## On the density, formation energy and mean nearest-neighbour distance of crystals that contain hafnium

This table holds calculated density, formation energy and mean nearest-neighbour distance for 8 crystals that contain hafnium, obtained with MACE-MPA-0 in MACE 0.3.16.

```json
[
  {"crystal": "HfPd3 (Cu3Au type)", "density (g/cm³)": 12.832, "formation energy (eV/atom)": -0.8724, "mean nearest-neighbour distance (Å)": 2.8345},
  {"crystal": "Hf3Ge2 (P4/mbm)", "density (g/cm³)": 12.104, "formation energy (eV/atom)": -0.7057, "mean nearest-neighbour distance (Å)": 2.7040},
  {"crystal": "HfAu2PbO4 (P-3m1)", "density (g/cm³)": 10.889, "formation energy (eV/atom)": -1.4279, "mean nearest-neighbour distance (Å)": 2.1018},
  {"crystal": "HfVCN (R3m)", "density (g/cm³)": 10.057, "formation energy (eV/atom)": -1.0482, "mean nearest-neighbour distance (Å)": 2.1594},
  {"crystal": "HfPbO3 (R3m)", "density (g/cm³)": 9.818, "formation energy (eV/atom)": -2.7351, "mean nearest-neighbour distance (Å)": 2.1315},
  {"crystal": "Hf3TiO8 (P-4m2)", "density (g/cm³)": 8.951, "formation energy (eV/atom)": -3.4968, "mean nearest-neighbour distance (Å)": 2.0240},
  {"crystal": "Zr2HfO6 (I4/mmm)", "density (g/cm³)": 7.491, "formation energy (eV/atom)": -3.5206, "mean nearest-neighbour distance (Å)": 2.2167},
  {"crystal": "Zr2HfGeO8 (P2/m)", "density (g/cm³)": 7.139, "formation energy (eV/atom)": -2.9103, "mean nearest-neighbour distance (Å)": 2.1029}
]
```

On the whole, the formation energy rose with the density, though not in every case. HfPd3 and Hf3Ge2 went against this. HfPd3 had the higher density, 12.832 g/cm³ against 12.104 g/cm³, but its formation energy, -0.8724 eV/atom, was lower than the -0.7057 eV/atom of Hf3Ge2. Averaged over the 5 crystals that contain oxygen, the formation energy was -2.8181 eV/atom, compared with -0.8754 eV/atom for the others.